Results for crystals of three elements, effective electron mass, effective hole mass and minimum direct gap

What follows is a table of effective electron mass, effective hole mass and minimum direct gap for 16 crystals of three elements, computed with PBEsol+D3(BJ) in SIESTA. All calculations start from structures already relaxed with PBEsol.

```
crystal,structure,electron mass (mₑ),hole mass (mₑ),minimum direct gap (eV)
Li3Ag2F5,Immm,0.86,2.27,1.1
La4S3O3,P2/m,0.74,0.58,1.2
ZnSiN2,R-3m,0.45,0.65,3.0
Ga2BP3,Imm2,0.33,0.24,1.1
Al5InN6,Cm,0.31,0.85,2.6
SrLi4N2,I4_1/amd,0.26,4.18,1.2
Mg2Zn3O5,Cm,0.24,0.78,1.6
NaGaTe2,I-42d,0.19,0.36,1.5
MgZn5O6,R3,0.19,0.60,1.2
MgZn6O7,R3m,0.17,0.56,1.0
Zn4HgS5,R3m,0.14,0.47,1.1
Cd4HgS5,P3m1,0.10,0.32,0.7
AlIn4P5,Cm,0.09,0.19,1.2
ZnCd3Se4,Cm,0.07,0.20,0.8
GaCuTe2,I-42d,0.05,0.12,0.5
GaAgTe2,I-42d,0.04,0.10,0.4
```

There is a tendency for effective hole mass and effective electron mass to rise together: where the effective hole mass is larger, the effective electron mass is usually larger too. An exception shows up with MgZn5O6, whose effective hole mass of 0.60 mₑ is larger than that of Ga2BP3 (0.24 mₑ). Its effective electron mass, 0.19 mₑ, is nonetheless smaller than the 0.33 mₑ of Ga2BP3. Splitting the table, the 3 crystals that contain nitrogen average 1.89 mₑ in effective hole mass, and the others 0.52 mₑ.